**Computed volume per atom, formation energy and density for crystals that contain silicon**

For 10 crystals that contain silicon, the volume per atom, formation energy and density were calculated in UPET with PET-OMat-S, and the table collects the results. The mean atomic mass followed directly from the chemical formula.

```
crystal            volume per atom (Å³)  formation energy (eV/atom)  density (g/cm³)  mean atomic mass (u)
HfSi5N8 (Pm)                       11.6                      −1.111             4.40                 30.78
TiCoSi (P-62m)                     13.0                      −0.784             5.76                 44.96
Pd6Si2Ge (P-6)                     14.7                      −0.652             9.61                 85.26
TiCoNiSi2 (I-4m2)                  12.9                      −0.615             5.72                 44.33
HfTi2Si3 (Cmmm)                    15.8                      −0.483             6.29                 59.75
CoNi2Si6 (Immm)                    13.0                      −0.412             4.88                 38.31
W3MoSi8 (Immm)                     13.7                      −0.371             8.84                 72.68
NbRuSi2 (I-4m2)                    14.5                      −0.284             7.17                 62.54
SiGeSn2 (Imm2)                     28.9                       0.096             4.85                 84.53
Si3Sn4Pb (Cm)                      30.8                       0.210             5.16                 95.79
```

- For volume per atom, the extremes were Si3Sn4Pb at 30.8 Å³ and HfSi5N8 at 11.6 Å³.
- On the whole, the mean atomic mass rose with the volume per atom, though not in every case.
- A counterexample was HfTi2Si3 compared with W3MoSi8. Its volume per atom of 15.8 Å³ exceeded the 13.7 Å³ of W3MoSi8, but its mean atomic mass of 59.75 u was lower than the 72.68 u of W3MoSi8.